### Sheets that contain sulfur, computed electron affinity and minimum direct gap

Below are electron affinity and minimum direct gap of 21 sheets that contain sulfur. The values come from r2SCAN calculations run in GPAW 26.7.0. The crystal structures used here had been relaxed with PBEsol.

```
crystal      electron affinity (eV)  minimum direct gap (eV)
ZrTiSe2S2                       5.5                     0.20
HfTiSe2S2                       5.5                     0.21
Zr2TeSe2S                       5.1                     0.35
Zr2Hf2Se5S3                     5.2                     0.88
Hf2TiSnS8                       5.8                     0.92
Zr2SeS3                         5.3                     1.12
HgSbSe2S                        4.9                     1.12
Sb4Se5S                         4.6                     1.32
Hf2Sn2Se5S3                     5.1                     1.56
Sb2S3                           4.1                     1.57
GeS                             3.2                     1.69
ZnBi2S4                         4.6                     1.79
Mo3Se2S4                        4.1                     1.82
CdBi2S4                         4.9                     1.90
HgPSe2S                         4.2                     1.91
MoS2                            4.2                     1.91
PbS                             2.6                     1.96
PtSnS4                          4.9                     2.01
PtS2                            4.6                     2.17
CdS                             4.2                     2.80
Na2SnH6S6                       2.7                     3.18
```

Of all entries, Na2SnH6S6 shows the largest minimum direct gap (3.18 eV) and ZrTiSe2S2 the smallest (0.20 eV). Crystals with a larger minimum direct gap mostly have a smaller electron affinity. Compare PtSnS4 and Sb2S3: minimum direct gap is 2.01 eV and 1.57 eV, electron affinity is 4.9 eV and 4.1 eV. So PtSnS4 has the larger minimum direct gap but the larger electron affinity. Mean minimum direct gap: 0.44 eV for the 3 crystals that contain titanium, 1.73 eV for the rest.